**Calculated band gap and density for crystals that contain chlorine**

The band gap and density tabulated here were calculated for 12 crystals that contain chlorine. The calculations used PBEsol and were run in Quantum ESPRESSO. Band gaps calculated with PBEsol are usually smaller than measured ones.

\begin{tabular}{lrr}
\hline
crystal & band gap (eV) & density (g/cm³) \\
\hline
RbClO3 (P2\_1/m) & 5.47 & 2.90 \\
NaClO3 (P2\_1/m) & 5.06 & 2.51 \\
K3SbCl6 (Fm-3m) & 3.27 & 2.22 \\
Rb2ScTlCl6 (Fm-3m) & 3.20 & 3.26 \\
CsRbSnCl6 (R-3m) & 2.50 & 3.42 \\
Cs2AlInBr2Cl4 (I4/mmm) & 2.26 & 3.75 \\
K2AgSbCl6 (Fm-3m) & 1.08 & 3.00 \\
Rb2InCuCl6 (Fm-3m) & 0.00 & 3.74 \\
CsTaCl3 (P6\_3/mmc) & 0.00 & 5.29 \\
MnNiCl4 (P4/nbm) & 0.00 & 3.71 \\
Hg2AsCl (R3m) & 0.00 & 7.12 \\
Cu2BrCl (Amm2) & 0.00 & 5.93 \\
\hline
\end{tabular}

As a rule, though not without exceptions, the crystals with a higher density are those with a smaller band gap. RbClO3 and K3SbCl6 illustrate an exception: the density of RbClO3 (2.90 g/cm³) is higher than that of K3SbCl6 (2.22 g/cm³), but the band gap of RbClO3 (5.47 eV) is larger than that of K3SbCl6 (3.27 eV).